The band gap and maximum zone-centre phonon frequency without LO shift of 11 crystals that contain sulfur were calculated with PBE, using SIESTA, and are given in the table. Band gaps from PBE are usually smaller than measured ones.

```json
[
  {"crystal": "SrLi4S2Br2", "structure": "P4/mmm", "band gap (eV)": 2.697, "max. phonon at Γ, no LO shift (cm⁻¹)": 477.25},
  {"crystal": "LiNbSO", "structure": "Pmm2", "band gap (eV)": 0.000, "max. phonon at Γ, no LO shift (cm⁻¹)": 454.92},
  {"crystal": "WS3", "structure": "P6/mmm", "band gap (eV)": 0.000, "max. phonon at Γ, no LO shift (cm⁻¹)": 445.46},
  {"crystal": "TiCdCu2S4", "structure": "I-42m", "band gap (eV)": 0.686, "max. phonon at Γ, no LO shift (cm⁻¹)": 400.82},
  {"crystal": "BaHgS2", "structure": "R-3m", "band gap (eV)": 2.222, "max. phonon at Γ, no LO shift (cm⁻¹)": 356.65},
  {"crystal": "CsLiS", "structure": "P6_3/mmc", "band gap (eV)": 2.355, "max. phonon at Γ, no LO shift (cm⁻¹)": 347.15},
  {"crystal": "Zn2Hg2SeS3", "structure": "P3m1", "band gap (eV)": 0.000, "max. phonon at Γ, no LO shift (cm⁻¹)": 316.88},
  {"crystal": "Lu3ScS4", "structure": "Pm-3m", "band gap (eV)": 0.000, "max. phonon at Γ, no LO shift (cm⁻¹)": 303.11},
  {"crystal": "InCdS2Br", "structure": "C2/m", "band gap (eV)": 1.401, "max. phonon at Γ, no LO shift (cm⁻¹)": 270.90},
  {"crystal": "CdHg2Te2S", "structure": "Imm2", "band gap (eV)": 0.000, "max. phonon at Γ, no LO shift (cm⁻¹)": 223.11},
  {"crystal": "CaS", "structure": "rock salt", "band gap (eV)": 2.402, "max. phonon at Γ, no LO shift (cm⁻¹)": 217.70}
]
```

Maximum zone-centre phonon frequency without LO shift and band gap are not clearly related here.